## Calculated mean nearest-neighbour distance and density of states near the Fermi level of crystals that contain silicon

The following table contains calculated mean nearest-neighbour distance and density of states near the Fermi level for 15 crystals that contain silicon. All calculations used LDA and were run in GPAW 26.7.0.

```
crystal     structure  mean nearest-neighbour distance (Å)  DOS within 0.2 eV of the Fermi level (states/eV per atom)
Si2Ge2SnC        Imm2                                 2.10                                                      0.023
Ni4Si3Ge           Pm                                 2.26                                                      0.262
Ni2AuPtSi2       P3m1                                 2.30                                                      0.361
ScCo2Si2       I4/mmm                                 2.34                                                      0.504
Si7Sn            P3m1                                 2.37                                                      0.105
TaCoNiSi         P4mm                                 2.40                                                      0.673
Ti3NiSi4           Pm                                 2.41                                                      0.482
ZrPt2Si2       I4/mmm                                 2.46                                                      0.663
TiTaSi4          Amm2                                 2.49                                                      0.422
WSiGe            I4mm                                 2.61                                                      0.156
TaWSi2Ge2        P4mm                                 2.64                                                      0.238
ZrSi        rock salt                                 2.65                                                      0.244
SrCd2Si2       I4/mmm                                 2.68                                                      0.279
BaSi2          P6/mmm                                 2.71                                                      0.556
BaMg2Si2       I4/mmm                                 2.75                                                      0.309
```

Within this set, the density of states near the Fermi level shows no systematic dependence on the mean nearest-neighbour distance. Taking the 4 entries that contain germanium separately, we obtain a mean density of states near the Fermi level of 0.170 states/eV per atom, against 0.418 states/eV per atom for the rest of the table. TaCoNiSi shows the highest density of states near the Fermi level of all entries, 0.673 states/eV per atom. At the other end of the range lies Si2Ge2SnC, with 0.023 states/eV per atom.